## Crystals of space group Fmmm that contain manganese and their net spin moment per atom, density and mean nearest-neighbour distance

The following table contains calculated values: the net spin moment per atom, density and mean nearest-neighbour distance of 8 crystals of space group Fmmm that contain manganese, obtained with PBE in VASP 6.6.1. Unlike the other columns, the mean atomic mass is not calculated but taken from the formula.

```
crystal,mean atomic mass (u),net moment per atom (μB),density (g/cm³),mean nearest-neighbour distance (Å)
Mn,54.94,0.0,8.135,2.428
Mn2Al3InCo2,52.94,0.4,6.652,2.574
MnFeB,40.53,0.9,7.510,2.141
Mn2AlIn3Co2,74.90,0.9,7.953,2.722
MnSnBi,127.54,1.0,9.342,2.907
MnFe4Co6Ni5,57.84,1.6,8.566,2.471
MnFe2,55.54,1.7,8.238,2.432
MnFe2Co2,56.90,1.8,8.426,2.440
```

As the density increases, the mean atomic mass mostly increases too. An exception is MnFe2. Its density of 8.238 g/cm³ exceeds the 7.953 g/cm³ of Mn2AlIn3Co2, but its mean atomic mass, 55.54 u, is lower than that of Mn2AlIn3Co2, 74.90 u. The lower density of Mn2AlIn3Co2 despite its heavier atoms is explained by its larger volume per atom, 15.6 Å³ compared with 11.2 Å³ for MnFe2.